I calculated ionisation energy, electron affinity and mean nearest-neighbour distance for 14 films that contain oxygen with PBE, using VASP. The results are collected in the table below.

```json
[
  {"crystal": "CaV2O6(010)", "crystal structure": "C2/m", "film": "3.7 Å", "ionisation energy (eV)": 7.225, "electron affinity (eV)": 4.7, "mean nearest-neighbour distance (Å)": 1.761},
  {"crystal": "Al2Ga2SiO8(001)", "crystal structure": "C2/m", "film": "15.0 Å", "ionisation energy (eV)": 6.628, "electron affinity (eV)": 5.0, "mean nearest-neighbour distance (Å)": 1.815},
  {"crystal": "TiO2(001)", "crystal structure": "P2_1/c", "film": "7.5 Å", "ionisation energy (eV)": 7.640, "electron affinity (eV)": 4.8, "mean nearest-neighbour distance (Å)": 1.838},
  {"crystal": "CaTi2O5(010)", "crystal structure": "Pmmn", "film": "11.8 Å", "ionisation energy (eV)": 6.683, "electron affinity (eV)": 3.9, "mean nearest-neighbour distance (Å)": 1.888},
  {"crystal": "InCuO2(11-20)", "crystal structure": "R-3m", "film": "5.0 Å", "ionisation energy (eV)": 4.693, "electron affinity (eV)": 4.4, "mean nearest-neighbour distance (Å)": 1.907},
  {"crystal": "ZnO(110)", "crystal structure": "zinc blende", "film": "6.5 Å", "ionisation energy (eV)": 5.965, "electron affinity (eV)": 4.6, "mean nearest-neighbour distance (Å)": 1.929},
  {"crystal": "MgZnO2(10-10)", "crystal structure": "R-3m", "film": "5.3 Å", "ionisation energy (eV)": 4.842, "electron affinity (eV)": 3.8, "mean nearest-neighbour distance (Å)": 1.930},
  {"crystal": "YAlO3(11-20)", "crystal structure": "–", "film": "11 Å, O at the surface", "ionisation energy (eV)": 6.459, "electron affinity (eV)": 2.5, "mean nearest-neighbour distance (Å)": 1.950},
  {"crystal": "ScGaIn2O6(11-20)", "crystal structure": "P-6m2", "film": "5.1 Å", "ionisation energy (eV)": 5.729, "electron affinity (eV)": 4.2, "mean nearest-neighbour distance (Å)": 1.977},
  {"crystal": "YNbO4(100)", "crystal structure": "P2_1", "film": "5.2 Å", "ionisation energy (eV)": 6.784, "electron affinity (eV)": 4.0, "mean nearest-neighbour distance (Å)": 1.987},
  {"crystal": "Zr2HfO6(010)", "crystal structure": "–", "film": "8 Å, Hf at the surface", "ionisation energy (eV)": 3.869, "electron affinity (eV)": 1.9, "mean nearest-neighbour distance (Å)": 2.019},
  {"crystal": "La2WO6(11-20)", "crystal structure": "R-3", "film": "9.6 Å", "ionisation energy (eV)": 5.805, "electron affinity (eV)": 2.8, "mean nearest-neighbour distance (Å)": 2.020},
  {"crystal": "NaLuO2(001)", "crystal structure": "I4_1/amd", "film": "10.1 Å", "ionisation energy (eV)": 4.340, "electron affinity (eV)": 1.5, "mean nearest-neighbour distance (Å)": 2.206},
  {"crystal": "Cs2O(11-20)", "crystal structure": "R-3m", "film": "4.2 Å", "ionisation energy (eV)": 2.090, "electron affinity (eV)": 1.3, "mean nearest-neighbour distance (Å)": 2.668}
]
```

The largest electron affinity in the table belongs to Al2Ga2SiO8(001) (5.0 eV), the smallest to Cs2O(11-20) (1.3 eV). Sorting by electron affinity shows a tendency: the crystals with a larger electron affinity mostly have a smaller mean nearest-neighbour distance. ZnO(110) and CaTi2O5(010) are an exception. ZnO(110) has the larger electron affinity (4.6 eV against 3.9 eV). Yet its mean nearest-neighbour distance is larger, at 1.929 Å against 1.888 Å.